Elemental crystals and their volume per atom and density

Calculations with r2SCAN, carried out in the unnamed plane-wave code, yielded the volume per atom and density of the 9 elemental crystals shown in the table.

| crystal | structure | volume per atom (Å³) | density (g/cm³) |
|---|---|---|---|
| Ru | Cmce | 14.52 | 11.6 |
| Tc | bcc | 14.39 | 11.2 |
| Mo | I4/mmm | 16.04 | 9.9 |
| Cr | Cmcm | 11.59 | 7.4 |
| Te | C2/m | 32.70 | 6.5 |
| Ge | P4_32_12 | 20.90 | 5.8 |
| Ti | R-3m | 17.38 | 4.6 |
| Se | Cmce | 30.64 | 4.3 |
| S | R-3 | 25.43 | 2.1 |

As a rule, crystals whose density is higher have a smaller volume per atom. An exception is formed by Ru and Cr: Ru has the higher density (11.6 g/cm³ against 7.4 g/cm³), yet its volume per atom is larger (14.52 Å³ against 11.59 Å³). Because density is determined by mean atomic mass and volume per atom, the larger volume per atom of Ru is outweighed by its heavier atoms: the mean atomic mass is 101.1 u, compared with 52.0 u for Cr. Ru is therefore denser than Cr. Values of volume per atom extend from 11.59 Å³, calculated for Cr, up to 32.70 Å³, calculated for Te.